### Maximum atomic spin moment, work function and mean nearest-neighbour distance for films with (10-10) faces

VASP was used with LDA to calculate the maximum atomic spin moment, work function and mean nearest-neighbour distance of the 7 films with (10-10) faces tabulated below.

| crystal | crystal structure | film | max. spin moment of an atom (μB) | work function (eV) | mean nearest-neighbour distance (Å) |
|---|---|---|---|---|---|
| RbFeMo2O8(10-10) | P-3m1 | 14.6 Å | 1.214 | 5.2 | 1.82 |
| CoPd(10-10) | P-3m1 | 6.8 Å | 1.830 | 5.4 | 2.43 |
| NiPd(10-10) | – | 9 Å, Ni at the surface | 0.784 | 5.2 | 2.46 |
| NiPt(10-10) | R-3m | 6.2 Å | 0.715 | 5.6 | 2.48 |
| CoRu3(10-10) | – | 9 Å, Co at the surface | 0.967 | 5.3 | 2.51 |
| CrSb(10-10) | NiAs type | 13.5 Å | 2.621 | 4.9 | 2.64 |
| SmTe(10-10) | NiAs type | 3.8 Å | 5.621 | 3.6 | 3.07 |

The values of maximum atomic spin moment span from 0.715 μB (NiPt(10-10)) up to 5.621 μB (SmTe(10-10)). Sorting the table by maximum atomic spin moment shows that the work function is mostly smaller where the maximum atomic spin moment is larger, though not in every case. One counter-example is CoPd(10-10), whose maximum atomic spin moment of 1.830 μB is larger than the 0.784 μB of NiPd(10-10). Even so, its work function is larger, at 5.4 eV compared with 5.2 eV.